## Bulk modulus and mean nearest-neighbour distance across a set of crystals that contain antimony

We calculated the bulk modulus and mean nearest-neighbour distance of 14 crystals that contain antimony with PBEsol, running the calculations in VASP. The table gathers the results.

```
crystal              bulk modulus (GPa)  mean nearest-neighbour distance (Å)
RbK2Au3Sb2 (R3m)                  21.40                                3.030
GaIn5Sb6 (P3m1)                   43.16                                2.778
LiSb (P4/mmm)                     44.42                                3.088
AlGa2In2Sb5 (I-4m2)               47.77                                2.698
AlIn2Sb2As (I-4m2)                49.91                                2.669
BeSnSb2 (I-42d)                   51.79                                2.538
In3SbP2 (I-4m2)                   56.60                                2.610
Al3Sb2As (I-4m2)                  58.80                                2.581
Ga4Sb2AsP (P3m1)                  60.76                                2.487
Al5Sb2As2P (Cm)                   65.76                                2.469
Al3Ga3SbAs3P2 (Cm)                71.98                                2.419
B3SbAs2 (Imm2)                   126.88                                2.094
B6SbAsP4 (C222)                  150.77                                2.001
NbAl2SbO8 (Cm)                   180.65                                1.860
```

Sort the rows by mean nearest-neighbour distance and the bulk modulus mostly drops as you go, so a larger mean nearest-neighbour distance usually means a lower bulk modulus. LiSb and RbK2Au3Sb2 run against this tendency. LiSb has the larger mean nearest-neighbour distance of the two (3.088 Å and 3.030 Å), while its bulk modulus is higher (44.42 GPa and 21.40 GPa). Scanning the mean nearest-neighbour distance column, you will find the largest value for LiSb, at 3.088 Å, and the smallest for NbAl2SbO8, at 1.860 Å.